Poisson's ratio, Young's modulus, volume per atom and minimum optical phonon frequency computed for a set of crystals of space group Fmmm

We report the Poisson's ratio, Young's modulus, volume per atom and minimum optical phonon frequency of 17 crystals of space group Fmmm. All values were computed with PET-OMat-S in UPET 0.3.1.

| crystal | Poisson's ratio | Young's modulus (GPa) | volume per atom (Å³) | min. optical phonon at Γ (cm⁻¹) |
|---|---|---|---|---|
| TaNb2 | 0.4611 | 40 | 18.3 | 88.46 |
| Nb6W | 0.4359 | 70 | 18.0 | 29.63 |
| ZrMoSi | 0.2575 | 242 | 16.6 | 127.64 |
| NbW6 | 0.3078 | 317 | 16.4 | 52.10 |
| Ti2W5 | 0.3439 | 210 | 16.2 | 46.10 |
| W6Mo | 0.2919 | 358 | 16.1 | 56.74 |
| WMo6 | 0.3024 | 301 | 15.8 | 60.09 |
| Nb3Al7Ru2 | 0.3849 | 106 | 15.8 | 55.28 |
| ReMo2 | 0.3265 | 288 | 15.5 | 95.73 |
| Mn2Fe3Pd7 | 0.3268 | 140 | 14.6 | 64.12 |
| Hf3Co4Ni2Si6 | 0.2920 | 226 | 13.4 | 87.13 |
| Mn7FeNi8 | 0.3770 | 117 | 12.3 | 101.99 |
| Fe4Ni | 0.3270 | 156 | 11.4 | 50.26 |
| Co7Ir | 0.2568 | 236 | 11.4 | 112.70 |
| Co7Rh | 0.2740 | 222 | 11.4 | 120.35 |
| MnFe2 | 0.2977 | 204 | 11.2 | 122.57 |
| CoNiB | 0.3138 | 291 | 8.6 | 127.68 |

A higher Young's modulus usually goes with a lower Poisson's ratio in this set. Compare NbW6 with Co7Ir. The Young's modulus is higher for NbW6 (317 GPa against 236 GPa). The Poisson's ratio is higher for NbW6 (0.3078 against 0.2568). At 0.4611, TaNb2 shows the highest Poisson's ratio of the set. Co7Ir shows the lowest, with 0.2568.